Calculated density and maximum zone-centre phonon frequency without LO shift of crystals of space group P4mm

The density and maximum zone-centre phonon frequency without LO shift in this table belong to 16 crystals of space group P4mm and result from calculations with PET-OMAD-S in UPET. The formula alone fixes the mean atomic mass, so this column does not come from the calculations.

| crystal | density (g/cm³) | max. phonon at Γ, no LO shift (cm⁻¹) | mean atomic mass (u) |
|---|---|---|---|
| TiAlPt2 | 12.48 | 308 | 116 |
| Hf2CdAg | 12.07 | 158 | 144 |
| TaMo2SbN2 | 11.04 | 560 | 87 |
| Hf2HgN2 | 10.52 | 611 | 117 |
| BaHfAg2Sb4 | 8.40 | 153 | 127 |
| PbZrO3 | 8.00 | 535 | 69 |
| Li2PbBiN | 7.78 | 571 | 89 |
| SrHfSb2Se2 | 7.36 | 170 | 111 |
| Zr2HgN2 | 7.19 | 560 | 82 |
| Y3GaIn2N6 | 6.86 | 758 | 54 |
| ScAlIn2N4 | 6.55 | 729 | 45 |
| IrWMoO9 | 6.30 | 891 | 51 |
| CoAsO3 | 5.81 | 687 | 36 |
| CrReO6 | 5.48 | 929 | 42 |
| WMoS6 | 3.45 | 529 | 59 |
| CaSc2Ge2 | 3.12 | 313 | 55 |

In general, a higher maximum zone-centre phonon frequency without LO shift goes with a lower mean atomic mass in this table. Hf2HgN2 and CaSc2Ge2 go against the tendency. The maximum zone-centre phonon frequency without LO shift of Hf2HgN2 is higher (611 cm⁻¹, compared with 313 cm⁻¹), and still its mean atomic mass is higher: 117 u compared with 55 u. The mean maximum zone-centre phonon frequency without LO shift is 273 cm⁻¹ for the 4 crystals that contain hafnium and 614 cm⁻¹ for the rest. Of all entries, CrReO6 shows the highest maximum zone-centre phonon frequency without LO shift (929 cm⁻¹) and BaHfAg2Sb4 the lowest (153 cm⁻¹).